Here are the minimum direct gap and volume per atom I got for 10 crystals that contain lead. All values were calculated in CP2K 2026.2 with PBE.

```
crystal	structure	minimum direct gap (eV)	volume per atom (Å³)
Pb3Te2S	I4/mmm	0.318	33.2
Ca2SnPbO6	I4/m	0.865	14.1
Lu2Pb2O7	Fd-3m	0.982	13.8
PbTe	zinc blende	1.009	49.6
Sr2ZrPbO6	P4mm	1.030	15.6
SrSn2PbO6	P4/mmm	1.311	14.3
Si3PbO8	Cmmm	1.418	9.5
Cs2SnPbCl6	P4/mmm	1.451	37.3
Ti2SnPb3O9	Pmm2	1.831	14.8
ZnPb2F6	I4/mmm	4.034	14.7
```

Across these crystals, knowing the minimum direct gap told little about the volume per atom. The 6 crystals that contain oxygen had a mean volume per atom of 13.7 Å³, against 33.7 Å³ for the rest.